Work function and density of states near the Fermi level calculated for films with (100) faces

The table below gives the work function and density of states near the Fermi level of 8 films with (100) faces. All values were obtained from optB88-vdW calculations carried out in SIESTA. The geometries were taken from earlier relaxations performed with r2SCAN.

| crystal | crystal structure | film | work function (eV) | DOS within 0.2 eV of the Fermi level (states/eV per atom) |
|---|---|---|---|---|
| CoIrSiGe(100) | P2_1 | 9.2 Å | 4.57 | 0.779 |
| PtSi(100) | Pnma | 13.9 Å | 5.06 | 0.280 |
| YPd2Ge2(100) | I4/mmm | 6.3 Å | 4.15 | 0.794 |
| SrPd2Ge2(100) | I4/mmm | 4.4 Å | 3.49 | 0.712 |
| Lu2InPd2(100) | P4/mbm | 11.4 Å | 3.16 | 0.568 |
| AlWMo(100) | I4mm | 6.5 Å | 3.78 | 0.739 |
| InNiPdSb(100) | Pmn2_1 | 5.5 Å | 4.22 | 0.573 |
| RuC2(100) | Pmmn | 3.8 Å | 4.73 | 0.883 |

Within this set, the density of states near the Fermi level does not vary with the work function in any systematic way. The highest density of states near the Fermi level in the table is that of RuC2(100) (0.883 states/eV per atom), and the lowest is that of PtSi(100) (0.280 states/eV per atom).